### Computed Young's modulus and longitudinal speed of sound for a set of crystals of space group Pm-3m

For 9 crystals of space group Pm-3m, the Young's modulus and longitudinal speed of sound were calculated with SevenNet-0 using SevenNet 0.13.0, and the results are given below. Unlike the other columns, the mean atomic mass is determined by the composition alone and does not come from the calculations.

```
crystal   mean atomic mass (u)  Young's modulus (GPa)  longitudinal speed of sound (km/s)
Ca3SnO                    51.0                  76.94                                5.03
Sc3TiN4                   29.8                 259.22                                8.70
Ca3SnS                    54.2                  57.13                                4.99
Ba3SiO                    91.2                  40.61                                3.63
Ge4Te3Se                  94.0                  91.02                                4.29
Hf4CN3                    96.0                 291.39                                5.50
V3CdN                     55.8                 169.57                                6.34
Gd3TiC                   106.3                  79.22                                3.84
Ca3SnSe                   63.6                  60.01                                4.89
```

The highest Young's modulus in the table is found for Hf4CN3 (291.39 GPa), the lowest for Ba3SiO (40.61 GPa). Crystals with a higher Young's modulus tend to have a higher longitudinal speed of sound as well. An exception to this tendency is Gd3TiC: its Young's modulus is higher than that of Ca3SnS (79.22 GPa against 57.13 GPa), yet its longitudinal speed of sound is lower (3.84 km/s against 4.99 km/s). Of the crystals listed, 3 contain nitrogen. Their mean Young's modulus is 240.06 GPa, against 67.49 GPa for the remaining entries.